### Calculated values of density and volume per atom across crystals of space group P6/mmm

For 17 crystals of space group P6/mmm, the density and volume per atom were calculated with PET-OMat-S using UPET, and the results are collected in the table below. The mean atomic mass is derived from the formula alone and is included for reference.

```
crystal	density (g/cm³)	mean atomic mass (u)	volume per atom (Å³)
AlB2	3.14	16.20	8.557
CaMg9Co2	2.32	31.39	22.472
MoB2	7.40	39.19	8.797
EuAl9Co2	4.07	42.72	17.412
Li3LaMn2	3.74	44.93	19.957
WTeO6	5.52	50.93	15.309
RuSi2	6.43	52.41	13.542
ScFe6Ge6	7.56	62.75	13.787
TiFe6Ge6	7.77	62.98	13.457
LaNi5	8.43	72.06	14.202
HfCo6Ge6	9.37	74.45	13.189
LuNi5	9.85	78.07	13.168
LaGa2	6.38	92.79	24.148
KIn9Ni2	6.60	99.16	24.944
LaNi3Pb2	10.08	121.56	20.023
Hf4Zn3	11.70	130.01	18.449
Hf4Tl3	13.81	189.59	22.788
```

Hf4Tl3 tops the table for density with 13.81 g/cm³, while CaMg9Co2 comes last with 2.32 g/cm³. Sorting the table by mean atomic mass shows the density generally increasing as well, with some exceptions. LaGa2 and ScFe6Ge6 go against this tendency. LaGa2 has the higher mean atomic mass (92.79 u against 62.75 u), yet its density is lower (6.38 g/cm³ against 7.56 g/cm³). Since the atoms of LaGa2 take up more room (24.148 Å³ per atom against 13.787 Å³ for ScFe6Ge6), LaGa2 ends up less dense than ScFe6Ge6, even with heavier atoms. Averaged over the 3 crystals that contain hafnium, the density is 11.63 g/cm³. The remaining crystals average 6.38 g/cm³.